We calculated the outward shift of the neighbours, maximum shift of a host atom and defect formation energy of 9 zirconium vacancies with MACE-MPA-0, using MACE, and list them in the table.

<table>
<tr><th>crystal</th><th>crystal structure</th><th>defect</th><th>mean outward shift of neighbours (Å)</th><th>max. shift of a host atom (Å)</th><th>defect formation energy (eV)</th></tr>
<tr><td>ZrSiC2</td><td>P3m1</td><td>Zr vacancy (site 2 of 3), cell of 35 atoms</td><td>0.48</td><td>0.6</td><td>5.45</td></tr>
<tr><td>Zr</td><td>hcp</td><td>Zr vacancy, cell of 35 atoms</td><td>0.00</td><td>0.0</td><td>2.29</td></tr>
<tr><td>Zr3C2</td><td>R-3c</td><td>Zr vacancy, cell of 29 atoms</td><td>0.11</td><td>0.2</td><td>3.59</td></tr>
<tr><td>ZrTi2N3</td><td>P-3m1</td><td>Zr vacancy, cell of 23 atoms</td><td>0.03</td><td>0.1</td><td>2.94</td></tr>
<tr><td>Zr5Sn2C3</td><td>R-3m</td><td>Zr vacancy (site 3 of 3), cell of 29 atoms</td><td>0.15</td><td>0.2</td><td>4.49</td></tr>
<tr><td>Zr2HfN3</td><td>I4/mmm</td><td>Zr vacancy, cell of 29 atoms</td><td>0.06</td><td>0.1</td><td>2.49</td></tr>
<tr><td>Zr3CN2</td><td>I4/mmm</td><td>Zr vacancy (next to 1 C and 5 N), cell of 29 atoms</td><td>0.11</td><td>0.1</td><td>4.21</td></tr>
<tr><td>Zr3Hg</td><td>Pm-3n</td><td>Zr vacancy, cell of 31 atoms</td><td>-0.03</td><td>0.3</td><td>1.75</td></tr>
<tr><td>ZrO2</td><td>Pca2_1</td><td>Zr vacancy, cell of 23 atoms</td><td>0.23</td><td>0.7</td><td>4.52</td></tr>
</table>

The outward shift of the neighbours and the defect formation energy largely go together: a larger outward shift of the neighbours usually comes with a higher defect formation energy. One exception is the Zr vacancy in Zr2HfN3, which has a larger outward shift of the neighbours than the Zr vacancy in ZrTi2N3 (0.06 Å against 0.03 Å) but a lower defect formation energy (2.49 eV against 2.94 eV). At 0.48 Å, the outward shift of the neighbours of the Zr vacancy in ZrSiC2 is the largest in the table. At the other end stands the Zr vacancy in Zr3Hg, whose outward shift of the neighbours of -0.03 Å is the smallest.

The defects are neutral, and their energies refer to atoms exchanged with the pure elements.